The table lists the densities of states at the Fermi level of 10 crystals of four elements, which we calculate with PBE in FLEUR. We relax the crystal structures with PBEsol before these calculations. The formula alone gives the mean atomic mass, so this column is not a calculated result. The results say nothing about whether all of these crystals can be made. Some of them exist only on paper.

| crystal | structure | mean atomic mass (u) | DOS at the Fermi level (states/eV per atom) |
|---|---|---|---|
| Gd2GaAu2Bi | P-6m2 | 164.52 | 0.6 |
| Nd2GaAu2Bi | P-6m2 | 160.19 | 7.9 |
| InTlAsBr | Fmmm | 118.51 | 0.2 |
| InTlSbN | P3m1 | 113.74 | 0.4 |
| NiCuAg4Sn2 | P-4m2 | 98.89 | 0.4 |
| InCuAgPd | F-43m | 98.16 | 0.3 |
| MnInAgPd | F-43m | 96.01 | 0.5 |
| ZrNbPb2O6 | P4/mmm | 69.45 | 0.4 |
| Mg2TaBiN4 | I-4m2 | 61.82 | 0.1 |
| Mg2NbBiN4 | I-4m2 | 50.82 | 0.1 |

As a tendency, the table pairs a higher mean atomic mass with a higher density of states at the Fermi level. InTlAsBr and MnInAgPd go against this tendency. The mean atomic mass of InTlAsBr is higher (118.51 u against 96.01 u), yet its density of states at the Fermi level is lower (0.2 states/eV per atom against 0.5 states/eV per atom).